### Crystals of four elements compared by elastic constant C12, elastic constant C44, density and maximum zone-centre phonon frequency without LO shift

This covers 6 crystals of four elements. The elastic constant C12, elastic constant C44, density and maximum zone-centre phonon frequency without LO shift in the table were all obtained from MACE-MPA-0+D3(BJ) calculations in MACE 0.3.16.

| crystal | C12 (GPa) | C44 (GPa) | density (g/cm³) | max. phonon at Γ, no LO shift (cm⁻¹) |
|---|---|---|---|---|
| Ba2TiSiO6 (Fm-3m) | 143.20 | 169.43 | 6.267 | 677.7 |
| Li2Mg2CO (R3m) | 49.38 | 91.81 | 2.291 | 576.6 |
| LaSc2BiO6 (R3) | 124.24 | 61.44 | 6.462 | 649.1 |
| ScSb3Te5S (R3m) | 18.70 | 24.27 | 6.152 | 230.2 |
| Hf2TiSnO8 (I-42m) | 142.80 | 14.99 | 8.260 | 726.7 |
| CdHgTeSe (P3m1) | 38.16 | 9.97 | 6.671 | 160.8 |

Going up in maximum zone-centre phonon frequency without LO shift, the elastic constant C12 mostly goes up as well: a higher maximum zone-centre phonon frequency without LO shift tends to come with a higher elastic constant C12. It doesn't hold for ScSb3Te5S and CdHgTeSe. With 230.2 cm⁻¹ against 160.8 cm⁻¹, ScSb3Te5S has the higher maximum zone-centre phonon frequency without LO shift of the two, yet its elastic constant C12 (18.70 GPa) is lower than that of CdHgTeSe (38.16 GPa). Of all the crystals listed, Hf2TiSnO8 has the highest maximum zone-centre phonon frequency without LO shift and CdHgTeSe the lowest maximum zone-centre phonon frequency without LO shift: 726.7 cm⁻¹ and 160.8 cm⁻¹, respectively.